Computed band gaps in a set of crystals of space group P3m1

This table holds calculated band gaps for 18 crystals of space group P3m1. The method was PBE+D2, and the program Quantum ESPRESSO. The structures used were those relaxed previously with PBEsol, a separate method. The mean atomic mass requires no calculation of the kind described here. It is fixed by the formula.

```
crystal     band gap (eV)  mean atomic mass (u)
MgZnO2               1.83                 30.42
GaAlN2               2.92                 31.18
YAlN2                1.82                 35.98
InAlN2               1.02                 42.45
Zn3CdO4              0.22                 46.57
Si7Ge5               0.33                 46.65
Y2AlInN4             1.22                 46.96
GaBSbN               0.00                 54.08
Zn4SeS3              1.70                 54.58
FeCoNi               0.00                 57.82
Al2SbAs              0.32                 62.66
Si7Sn5               0.00                 65.85
Cd4SeS3              0.82                 78.10
Si5Sn7               0.00                 80.95
In3SbN2              0.00                 82.37
In3SbP2              0.00                 88.03
Al2GaInSb4           0.00                 90.69
In3SbAs2             0.00                102.68
```

Of the crystals listed, 6 contain antimony. Their mean band gap is 0.05 eV, while that of the others is 0.99 eV. The data indicate that a lower mean atomic mass is usually found alongside a larger band gap. Against the tendency, Cd4SeS3 shows a larger band gap than GaBSbN (0.82 eV against 0.00 eV) together with a higher mean atomic mass (78.10 u against 54.08 u).

Band gaps from PBE+D2 generally come out smaller than experiment.